Films with (10-10) faces and their mean nearest-neighbour distance and surface energy

The mean nearest-neighbour distance and surface energy given here for 11 films with (10-10) faces are calculated values, obtained with PET-MAD-S 1.6 in UPET 0.3.1.

| crystal | crystal structure | film | mean nearest-neighbour distance (Å) | surface energy (J/m²) |
|---|---|---|---|---|
| ZrN(10-10) | NiAs type | 11.1 Å | 2.24 | 2.263 |
| Al(10-10) | hcp | 4.9 Å | 2.72 | 0.828 |
| Cs3RbI2Br2(10-10) | R-3m | 6.0 Å | 3.48 | 0.198 |
| AlCd(10-10) | R-3m | 4.3 Å | 2.82 | 0.692 |
| IrRu(10-10) | P-3m1 | 9.4 Å | 2.61 | 2.841 |
| BN(10-10) | wurtzite | 13.3 Å | 1.52 | 2.159 |
| CdTe(10-10) | wurtzite | 7.9 Å | 2.77 | 0.241 |
| CuAuSn2(10-10) | P-3m1 | 14.9 Å | 2.66 | 0.794 |
| NbC(10-10) | NiAs type | 16.2 Å | 2.22 | 2.799 |
| PdBi(10-10) | NiAs type | 14.7 Å | 2.81 | 0.668 |
| TaN(10-10) | P-62m | 16.5 Å | 2.08 | 2.864 |

With 3.48 Å, the mean nearest-neighbour distance of Cs3RbI2Br2(10-10) is the largest in the table. That of BN(10-10), 1.52 Å, is the smallest. Crystals with a higher surface energy tend to have a smaller mean nearest-neighbour distance.

One departure is seen for IrRu(10-10), whose surface energy of 2.841 J/m² is higher than the 2.159 J/m² of BN(10-10), while its mean nearest-neighbour distance of 2.61 Å is larger than the 1.52 Å of BN(10-10). Likewise, AlCd(10-10) is found to have a higher surface energy than CdTe(10-10), 0.692 J/m² as opposed to 0.241 J/m², while its mean nearest-neighbour distance is nevertheless larger, with 2.82 Å for AlCd(10-10) and 2.77 Å for CdTe(10-10).